The following table reports calculated band gap, effective electron mass, transverse speed of sound and effective hole mass for 6 crystals that contain zinc, obtained with HISS in the unnamed code.

| crystal | structure | band gap (eV) | electron mass (mₑ) | transverse speed of sound (km/s) | hole mass (mₑ) |
|---|---|---|---|---|---|
| HfZn2SiO6 | R3 | 6.56 | 0.4 | 4.0 | 3.269 |
| Zn2SiSnO6 | R3 | 5.46 | 0.3 | 4.3 | 2.619 |
| Zn3In3AsP2Te3 | Cm | 1.59 | 0.1 | 2.4 | 0.205 |
| TiZn2GeO6 | R3 | 5.24 | 1.5 | 4.4 | 2.981 |
| ZnCd3Te4 | P3m1 | 1.95 | 0.1 | 1.7 | 0.292 |
| Zn3In3As2PTe3 | Cm | 1.47 | 0.1 | 2.3 | 0.188 |

Of all entries, the transverse speed of sound is highest for TiZn2GeO6, at 4.4 km/s, and lowest for ZnCd3Te4, at 1.7 km/s. In general, the transverse speed of sound increases with the effective electron mass, so that a larger effective electron mass mostly goes along with a higher transverse speed of sound. For HfZn2SiO6 and Zn2SiSnO6 the trend is reversed: HfZn2SiO6 has the larger effective electron mass of the two (0.4 mₑ against 0.3 mₑ), while its transverse speed of sound is lower (4.0 km/s against 4.3 km/s).